## A table of mean nearest-neighbour distance, transverse speed of sound and shear modulus for crystals of space group C2/m

The following table gives 16 crystals of space group C2/m together with their mean nearest-neighbour distance, transverse speed of sound and shear modulus, as obtained from PET-OMAD-S calculations run in UPET. The mean atomic mass in the table is not a calculated result. It follows directly from the chemical formula.

<table>
<tr><th>crystal</th><th>mean nearest-neighbour distance (Å)</th><th>transverse speed of sound (km/s)</th><th>shear modulus (GPa)</th><th>mean atomic mass (u)</th></tr>
<tr><td>Al2O3</td><td>1.79</td><td>5.4</td><td>103.02</td><td>20.4</td></tr>
<tr><td>Sc2AlGaN4</td><td>2.12</td><td>5.0</td><td>125.98</td><td>30.3</td></tr>
<tr><td>Ti4NbN5</td><td>2.10</td><td>4.9</td><td>149.81</td><td>35.4</td></tr>
<tr><td>Sc3AlGa2N6</td><td>2.12</td><td>4.7</td><td>117.05</td><td>32.1</td></tr>
<tr><td>Nb8CN7</td><td>2.19</td><td>4.5</td><td>169.46</td><td>53.3</td></tr>
<tr><td>WMo5N6</td><td>2.15</td><td>4.4</td><td>202.78</td><td>62.3</td></tr>
<tr><td>Sc2Ga2InN5</td><td>2.15</td><td>4.1</td><td>108.63</td><td>41.4</td></tr>
<tr><td>Hf3Ti2NbN6</td><td>2.17</td><td>3.8</td><td>148.66</td><td>67.3</td></tr>
<tr><td>Ru3WO8</td><td>1.94</td><td>3.6</td><td>101.56</td><td>51.3</td></tr>
<tr><td>Hf3Nb2N5</td><td>2.19</td><td>3.4</td><td>138.37</td><td>79.1</td></tr>
<tr><td>Zr4TeSeN4</td><td>2.30</td><td>3.3</td><td>70.87</td><td>62.7</td></tr>
<tr><td>GeSn3Se2S6</td><td>2.52</td><td>2.4</td><td>26.74</td><td>64.9</td></tr>
<tr><td>V2ZnCdO7</td><td>1.78</td><td>2.3</td><td>23.20</td><td>35.6</td></tr>
<tr><td>Cd8TeSe7</td><td>2.79</td><td>2.0</td><td>28.84</td><td>98.7</td></tr>
<tr><td>Pt4SiGe</td><td>2.45</td><td>1.9</td><td>53.12</td><td>146.8</td></tr>
<tr><td>Cu3AuSn4</td><td>2.59</td><td>1.8</td><td>30.64</td><td>107.8</td></tr>
</table>

Of all the crystals in the table, Al2O3 has the highest transverse speed of sound, at 5.4 km/s, and Cu3AuSn4 the lowest transverse speed of sound, at 1.8 km/s. If you sort the table by mean atomic mass, you will find that a higher mean atomic mass generally means a lower transverse speed of sound.

Look at Hf3Ti2NbN6 and V2ZnCdO7 to see that the rule is not strict: Hf3Ti2NbN6 has a higher mean atomic mass (67.3 u against 35.6 u), but a higher transverse speed of sound (3.8 km/s against 2.3 km/s). Compare Ti4NbN5 and V2ZnCdO7. Their mean atomic mass is very similar, 35.4 u against 35.6 u, while the transverse speed of sound is 4.9 km/s for Ti4NbN5 and 2.3 km/s for V2ZnCdO7. Averaged over the 3 crystals that contain aluminium, the transverse speed of sound is 5.0 km/s. For the remaining crystals the average is 3.3 km/s.